# Point defects in crystals that contain nitrogen: outward shift of the neighbours and gap between filled and empty levels

This table holds the outward shift of the neighbours and gap between filled and empty levels of 11 point defects in crystals that contain nitrogen. The numbers come from PBE calculations run in VASP.

```
crystal     crystal structure                                                                       defect  mean outward shift of neighbours (Å)  gap between filled and empty levels (eV)
Al2Ga4P3N3               P3m1                                    P vacancy (site 3 of 3), cell of 35 atoms                                 −0.17                                      0.00
Si2N2O                 Cmc2_1                                                  N vacancy, cell of 29 atoms                                 −0.08                                      0.72
ScAl2Ga3N6               P31m                          N vacancy (next to 3 Ga and 1 Sc), cell of 35 atoms                                 −0.06                                      0.00
ScGaN2                   R-3m  Ga-on-Sc antisite, +1% biaxial strain in the (0001) plane, cell of 28 atoms                                 −0.05                                      1.75
ScInN2                   R-3m                                          In-on-Sc antisite, cell of 28 atoms                                  0.05                                      1.65
GaInN2                  P-4m2                                                 In vacancy, cell of 31 atoms                                  0.14                                      0.16
Si3Ge3N8                   Pm                                   Si vacancy (site 3 of 3), cell of 27 atoms                                  0.14                                      0.00
Sn3N4                   Fd-3m                                   Sn vacancy (6-fold site), cell of 27 atoms                                  0.16                                      0.00
YSc5N6                   C2/m                                   Sc vacancy (site 1 of 3), cell of 23 atoms                                  0.17                                      0.00
InAlN2                  I-42d                                                 Al vacancy, cell of 31 atoms                                  0.28                                      0.18
ScAlN2                  P-4m2                                                 Al vacancy, cell of 31 atoms                                  0.45                                      0.17
```

We find no clear link between gap between filled and empty levels and outward shift of the neighbours in this data.